This entry covers 7 crystals of space group I4/mmm. Their density of states near the Fermi level, density and volume per atom come from PBE calculations run in SIESTA. The column for the mean atomic mass is taken from the formula rather than from the calculations.

```
crystal	DOS within 0.2 eV of the Fermi level (states/eV per atom)	mean atomic mass (u)	density (g/cm³)	volume per atom (Å³)
La2CuO4	0.2	57.91	7.012	13.7
Al3Ru2	0.3	56.62	6.757	13.9
Ti2Ag	0.7	67.87	6.472	17.4
Al3Cu	0.3	36.12	3.939	15.2
Cu2Ru	0.8	76.05	9.939	12.7
Ti4TaC5	0.2	43.25	6.872	10.5
CoCu2	0.8	62.01	8.867	11.6
```

Looking at the volume per atom, Ti4TaC5 is at the low end of the table with 10.5 Å³ and Ti2Ag at the high end with 17.4 Å³. Crystals with a higher density mostly have a smaller volume per atom. Cu2Ru and Ti4TaC5 go against this: Cu2Ru has a density of 9.939 g/cm³ and Ti4TaC5 one of 6.872 g/cm³, but the volume per atom is 12.7 Å³ for Cu2Ru and 10.5 Å³ for Ti4TaC5, so that of Cu2Ru is larger. Although each atom in Cu2Ru takes up more room than in Ti4TaC5, Cu2Ru still has the higher density. Its mean atomic mass is 76.05 u, compared with 43.25 u for Ti4TaC5, and because density is mass per atom divided by volume per atom, that difference in mass decides the matter. Al3Ru2 and Ti4TaC5 have nearly the same density (6.757 g/cm³ and 6.872 g/cm³) but clearly different volumes per atom (13.9 Å³ and 10.5 Å³).